Point defects in crystals that contain titanium, calculated density of states near the Fermi level and distance to the site's neighbours

The table lists the density of states near the Fermi level and distance to the site's neighbours of 12 point defects in crystals that contain titanium, calculated with LDA in VASP 6.6.1.

```
crystal     crystal structure                      defect  DOS within 0.4 eV of the Fermi level (states/eV per atom)  mean distance to neighbours (Å)
Ti3Hg              Cu3Au type  Cd-doped, cell of 32 atoms                                                       1.31                             2.85
Ti3Au                   Pm-3n                      25% Ni                                                       1.11                             2.72
ZrTiPb2                  Pmma                     12.5% W                                                       0.71                             3.12
Ti3V2Si3             P6_3/mcm  Mn-doped, cell of 32 atoms                                                       0.70                             2.45
TiSi                     Cmmm                      25% Zr                                                       0.58                             2.76
Ti4AlGeC2               P-6m2  Si-doped, cell of 32 atoms                                                       0.39                             2.85
HfTiN2                 P4/mmm                     12.5% W                                                       0.38                             2.16
ZrTiSi2                P2_1/m                    12.5% Ta                                                       0.37                             2.66
TiNb3Al2C2               P3m1   B-doped, cell of 32 atoms                                                       0.35                             2.19
TiTa2NbC4                Cmmm                    6.25% Ge                                                       0.33                             2.40
HfTi2CN2                P-3m1   V-doped, cell of 24 atoms                                                       0.33                             2.13
Ti3CN2                 P2_1/m                       25% B                                                       0.30                             2.15
```

The tendency is clear but not strict: a higher density of states near the Fermi level usually means a larger distance to the site's neighbours. Ti3Au with 25% Ni goes against this: its density of states near the Fermi level is higher than that of Si-doped Ti4AlGeC2 (1.11 states/eV per atom against 0.39 states/eV per atom), yet its distance to the site's neighbours is smaller (2.72 Å against 2.85 Å).

HfTiN2 with 12.5% W has a higher density of states near the Fermi level than TiTa2NbC4 with 6.25% Ge (0.38 states/eV per atom against 0.33 states/eV per atom), yet a smaller distance to the site's neighbours (2.16 Å against 2.40 Å). This pair is a further exception. The highest density of states near the Fermi level in the table belongs to Cd-doped Ti3Hg (1.31 states/eV per atom), the lowest to Ti3CN2 with 25% B (0.30 states/eV per atom).